# Crystals of space group P3m1 that contain sulfur and their static permittivity, effective hole mass, refractive index and elastic constant C44

The calculations cover 8 crystals of space group P3m1 that contain sulfur. They were run with PBEsol in the unnamed code. The table collects the resulting static permittivity, effective hole mass, refractive index and elastic constant C44.

| crystal | static relative permittivity | hole mass (mₑ) | long-wavelength refractive index | C44 (GPa) |
|---|---|---|---|---|
| Mg2ZnCdS4 | 8.07 | 0.57 | 2.25 | 16.4 |
| ScAgS2 | 18.35 | 0.44 | 2.99 | 13.9 |
| Mg3Zn3Se2S4 | 8.28 | 0.41 | 2.32 | 18.2 |
| Zn8Se3S5 | 9.50 | 0.39 | 2.56 | 27.4 |
| MgZn5Se2S4 | 9.05 | 0.38 | 2.47 | 21.6 |
| Zn5CdSe2S4 | 9.62 | 0.33 | 2.56 | 23.7 |
| Zn3CdSeS3 | 9.58 | 0.33 | 2.55 | 23.0 |
| Zn2BeSe2S | 9.56 | 0.31 | 2.57 | 30.6 |

Zn2BeSe2S has the highest elastic constant C44 here, 30.6 GPa. ScAgS2 has the lowest, 13.9 GPa. The effective hole mass and the elastic constant C44 tend to move in opposite directions. A larger effective hole mass mostly comes with a lower elastic constant C44.

One exception is Zn8Se3S5 against Zn3CdSeS3. Zn8Se3S5 has the larger effective hole mass (0.39 mₑ against 0.33 mₑ). Yet its elastic constant C44 is higher: 27.4 GPa against 23.0 GPa. The mean elastic constant C44 is 18.7 GPa for the 3 crystals that contain magnesium. It is 23.7 GPa for the others.

These results do not tell us which crystals can be made. Some of the crystals exist only on paper.